## Table of net spin moment per atom and formation energy for crystals of space group P6/mmm

The following table gathers 16 crystals of space group P6/mmm, together with their net spin moment per atom and formation energy as calculated at the PBEsol level in GPAW. Keep in mind that the mean atomic mass needs no calculation at all: the formula alone determines it.

```
crystal   net moment per atom (μB)  formation energy (eV/atom)  mean atomic mass (u)
CeGa2                        0.143                      -0.569                 93.19
FeCoSn2                      0.410                      -0.128                 88.05
FeNiSn2                      0.426                      -0.178                 87.99
MnCoSn2                      0.507                      -0.100                 87.82
Fe3Ge2Pb                     0.590                      -0.019                 86.67
CdCo                         0.662                       0.296                 85.67
LuNi5                        0.228                      -0.320                 78.07
BaTiGa4                      0.177                      -0.318                 77.35
HfMn6Ge6                     0.851                      -0.343                 72.61
LaNi5                        0.224                      -0.265                 72.06
ZrFe6Ge6                     0.616                      -0.348                 66.31
YNi5                         0.230                      -0.327                 63.73
LiRu3Si2                     0.189                      -0.043                 61.05
GaFe2                        0.000                       0.008                 60.47
YCo4B                        0.592                      -0.325                 55.91
FeSi                         0.551                      -0.391                 41.97
```

If you compare the mean atomic mass with the formation energy, you will not find a consistent pattern in this table. The formation energy ranges from -0.569 eV/atom for CeGa2 up to 0.296 eV/atom for CdCo. Averaged over the 4 crystals that contain cobalt, the formation energy comes to -0.064 eV/atom, compared with -0.259 eV/atom for the rest of the table.